# Maximum zone-centre phonon frequency without LO shift, minimum direct gap and minimum optical phonon frequency of crystals that contain zinc: calculated values

Using CP2K with LDA, I calculated the maximum zone-centre phonon frequency without LO shift, minimum direct gap and minimum optical phonon frequency of 9 crystals that contain zinc, and these are the values.

\begin{tabular}{lrrr}
\hline
crystal & max. phonon at Γ, no LO shift (cm⁻¹) & minimum direct gap (eV) & min. optical phonon at Γ (cm⁻¹) \\
\hline
ZnPbTe2 (P3m1) & 197 & 1.139 & 18.18 \\
Zn2AsI (P3m1) & 273 & 0.227 & 34.57 \\
Zn4Te3Se (Pm) & 218 & 0.814 & 36.86 \\
Zn2CdTe2S (Cm) & 310 & 0.678 & 44.05 \\
ZnS (P6\_3mc) & 352 & 2.094 & 53.37 \\
CaZn2As2 (P-3m1) & 220 & 0.464 & 63.60 \\
ZnSiAs2 (I-42d) & 398 & 1.093 & 74.48 \\
ZnSnP2 (I-42d) & 361 & 0.987 & 83.02 \\
ZnSiN2 (R3m) & 1016 & 1.162 & 168.69 \\
\hline
\end{tabular}

Most crystals with a higher maximum zone-centre phonon frequency without LO shift also have a higher minimum optical phonon frequency. An exception to this tendency: Zn2CdTe2S has a maximum zone-centre phonon frequency without LO shift of 310 cm⁻¹, above the 220 cm⁻¹ of CaZn2As2, but its minimum optical phonon frequency (44.05 cm⁻¹) is lower than that of CaZn2As2 (63.60 cm⁻¹). ZnSiN2 has the highest minimum optical phonon frequency in the table (168.69 cm⁻¹), and ZnPbTe2 has the lowest minimum optical phonon frequency (18.18 cm⁻¹).